# Calculated band gaps of crystals that contain oxygen

This page gives calculated band gaps for 11 crystals that contain oxygen. The calculations were done in Quantum ESPRESSO at the WC level. The structures used here come from an earlier relaxation with r2SCAN. Keep in mind that the mean atomic mass is worked out from the formula alone.

```
crystal,band gap (eV),mean atomic mass (u)
SrTi2PbO6 (P4/mmm),1.540,48.7
Ca2LiReO6 (Fm-3m),1.688,36.9
BaTi2SnO6 (Amm2),1.778,44.8
SrTiO3 (cubic perovskite),1.888,36.7
ZrTiO4 (Pmmm),1.909,33.8
GeO2 (Pbcn),2.009,34.9
LaAl2BiO6 (P-3m1),2.152,49.8
Ta2SbAsO8 (P1),2.466,57.2
KScHf2O6 (Amm2),3.446,53.7
KHf2BiO6 (Amm2),3.512,70.1
Sc2AlInO6 (R3),3.834,32.8
```

Sc2AlInO6 comes out with the largest band gap, at 3.834 eV, while SrTi2PbO6 has the smallest band gap, at 1.540 eV. Sorting by mean atomic mass does not bring the band gap into any recognisable order.